**Crystals that contain sulfur: density and volume per atom**

For 9 crystals that contain sulfur we ran PET-OMat-S calculations in UPET 0.3.1. The table shows the resulting density and volume per atom. The mean atomic mass in the table is not a calculated result. It follows directly from the formula.

```
crystal    structure  density (g/cm³)  mean atomic mass (u)  volume per atom (Å³)
Na2LiS3         Amm2              2.0                  24.8                 21.05
Al6S7         P2_1/m              2.6                  29.7                 18.62
CdCu2SiS4        I-4              4.2                  49.5                 19.61
HfSnS4         I-4m2              4.5                  70.9                 26.09
CdS             P3m1              4.6                  72.2                 26.15
InS        NiAs type              5.2                  73.4                 23.48
CeBiS2O       P4/nmm              6.4                  85.8                 22.15
GaInTeS         Fmmm              5.1                  86.1                 28.25
Ta8NiC4S8       R-3m              9.4                  86.2                 15.26
```

Ta8NiC4S8 comes out on top in density, at 9.4 g/cm³, while Na2LiS3 sits at the bottom with 2.0 g/cm³. Crystals with a higher mean atomic mass tend to have a higher density as well, though not in every case. The tendency does not hold for GaInTeS and InS. The mean atomic mass of GaInTeS is 86.1 u and that of InS is 73.4 u, but the density of GaInTeS (5.1 g/cm³) is lower than that of InS (5.2 g/cm³). The density of a crystal follows directly from two numbers, the mean atomic mass and the volume per atom. Their ratio, in u per Å³, times 1.6605 is the density in g/cm³. GaInTeS and Ta8NiC4S8 have nearly the same mean atomic mass (86.1 u and 86.2 u), but their density differs clearly: 5.1 g/cm³ against 9.4 g/cm³.